Density of states near the Fermi level and work function calculated for films that contain nickel

Using VASP, the density of states near the Fermi level and work function were calculated at the r2SCAN level for 9 films that contain nickel, and the values are summarised in the following table. The crystal structures used in these calculations had previously been relaxed with PBEsol.

\begin{tabular}{lrrrr}
\hline
crystal & crystal structure & film & DOS within 0.2 eV of the Fermi level (states/eV per atom) & work function (eV) \\
\hline
Co2NiSi6(100) & I4/mmm & 7.5 Å & 0.505 & 5.12 \\
Fe4Ni(110) & I4/m & 13.3 Å & 0.763 & 3.95 \\
Co2Ni(0001) & CdI2 type & 6.0 Å & 1.283 & 5.19 \\
LaMg2Ni(001) & Cmcm & 8.2 Å & 0.631 & 3.20 \\
Fe2CoNi(110) & Pmmm & 4.0 Å & 0.739 & 4.89 \\
FeNiPt(11-20) & P3m1 & 4.0 Å & 0.852 & 4.52 \\
CoNi2(0001) & CdI2 type & 18.0 Å & 0.976 & 4.76 \\
NiPtSi2(100) & Pmn2\_1 & 10.5 Å & 0.327 & 4.96 \\
CoNiSi4(110) & I4\_1/amd & 3.8 Å & 0.444 & 4.69 \\
\hline
\end{tabular}

Co2Ni(0001) shows the highest density of states near the Fermi level (1.283 states/eV per atom) and NiPtSi2(100) the lowest (0.327 states/eV per atom). For the crystals in the table, the work function and the density of states near the Fermi level appear to be unrelated. Of the crystals in the table, 3 contain silicon. Their mean density of states near the Fermi level is 0.425 states/eV per atom, whereas the remaining crystals average 0.874 states/eV per atom.